### Refractive index, density and mean nearest-neighbour distance of crystals of three elements, calculated values

The following table gives the refractive index, density and mean nearest-neighbour distance for 6 crystals of three elements. These values come from r2SCAN+D3(BJ) calculations carried out in the unnamed plane-wave code. No calculation enters the mean atomic mass, which is fixed by the chemical formula.

```
crystal	structure	long-wavelength refractive index	density (g/cm³)	mean nearest-neighbour distance (Å)	mean atomic mass (u)
SrTiO3	R3c	2.354	5.2	2.06	36.70
ScVO4	I4_1/a	2.356	4.3	1.80	26.65
Si3CO8	C2/m	1.984	4.1	1.65	18.69
Zn3CdTe4	Pm	2.755	5.7	2.65	102.37
MgSnO3	Cmcm	1.946	5.9	2.06	38.20
MgAl2O4	spinel	1.702	3.6	1.92	20.32
```

Values of the mean nearest-neighbour distance lie between 1.65 Å, for Si3CO8, and 2.65 Å, for Zn3CdTe4. A larger mean nearest-neighbour distance is, in most cases, accompanied by a higher mean atomic mass. The trend does not hold for MgAl2O4 and ScVO4. Although the mean nearest-neighbour distance of MgAl2O4 is larger (1.92 Å compared with 1.80 Å), its mean atomic mass is lower, at 20.32 u against 26.65 u.